Computed longitudinal speed of sound, Poisson's ratio and mean nearest-neighbour distance across crystals that contain ruthenium

Below are 18 crystals that contain ruthenium with their longitudinal speed of sound, Poisson's ratio and mean nearest-neighbour distance, as calculated in UPET with PET-OMat-S.

```
crystal,longitudinal speed of sound (km/s),Poisson's ratio,mean nearest-neighbour distance (Å)
Pd4PtRuBi6 (R-3),3.208,0.3759,2.81
RuMo (P4/mmm),6.004,0.3255,2.74
TaCuRhRu (P4mm),5.002,0.3367,2.64
MnAlRu6 (P4/mmm),5.808,0.3229,2.64
FeRu (R-3m),5.048,0.1972,2.62
Mn3Ru3Ge2 (Amm2),4.890,0.3304,2.60
TiGaNiRu (P4mm),5.760,0.3076,2.58
NiCuRu2 (Pmmm),5.593,0.3420,2.56
CoNiPtRu (Pmm2),5.094,0.2740,2.56
Sc2TaNbRu4Si4 (Pm),6.145,0.3139,2.53
Fe3Ru (Cu3Au type),5.125,0.1505,2.52
Ru2SiGe (P2_1/m),5.946,0.3020,2.46
Ni2RuSi6 (I4/mmm),6.292,0.3918,2.37
CoNiIrRuSi8 (P2/m),5.854,0.3904,2.36
NiRuSi2 (Pmc2_1),6.868,0.2728,2.36
RhRu3N (Pm-3m),6.535,0.2749,2.16
Ta4Cr3RuN4 (I4mm),6.154,0.2965,2.11
CrRuN2 (P3m1),6.100,0.4240,1.90
```

The largest mean nearest-neighbour distance in the table belongs to Pd4PtRuBi6 (2.81 Å), the smallest mean nearest-neighbour distance to CrRuN2 (1.90 Å). There is a rough trend that the mean nearest-neighbour distance is smaller where the longitudinal speed of sound is higher.

RuMo and CoNiPtRu go the other way. Although the longitudinal speed of sound of RuMo (6.004 km/s) is higher than that of CoNiPtRu (5.094 km/s), the mean nearest-neighbour distance of RuMo (2.74 Å) is larger than that of CoNiPtRu (2.56 Å). The longitudinal speed of sound hardly differs between RuMo (6.004 km/s) and CrRuN2 (6.100 km/s). The mean nearest-neighbour distance does, though: 2.74 Å for RuMo, 1.90 Å for CrRuN2.